Listed below are 6 point defects in crystals that contain tungsten together with their distance to the site's neighbours, change in volume per atom and density of states near the Fermi level. These values were obtained from calculations with PBEsol performed in the unnamed code.

```
crystal    crystal structure                      defect  mean distance to neighbours (Å)  change in volume (%)  DOS within 0.4 eV of the Fermi level (states/eV per atom)
WMo                CsCl type                    12.5% Pb                            2.819                  2.66                                                        0.6
WSi2                  I4/mmm  Bi-doped, cell of 48 atoms                            2.736                  2.07                                                        0.2
W                        bcc  Zr-doped, cell of 32 atoms                            2.777                  0.75                                                        0.5
Ta2NbW5                 P2/m                    12.5% Hf                            2.806                  0.43                                                        0.6
WMoSi2Ge2               Amm2  Mn-doped, cell of 36 atoms                            2.615                 -0.87                                                        0.2
WP2                   Cmc2_1                     4.17% C                            1.883                 -1.55                                                        0.2
```

In most cases, a larger distance to the site's neighbours was accompanied by a larger change in volume per atom. A comparison of Ta2NbW5 with 12.5% Hf and Bi-doped WSi2 gave a contrary result: Ta2NbW5 with 12.5% Hf had a larger distance to the site's neighbours (2.806 Å, against 2.736 Å for Bi-doped WSi2), but its change in volume per atom was smaller (0.43 %, against 2.07 %). The change in volume per atom ranged from -1.55 % for WP2 with 4.17% C to 2.66 % for WMo with 12.5% Pb.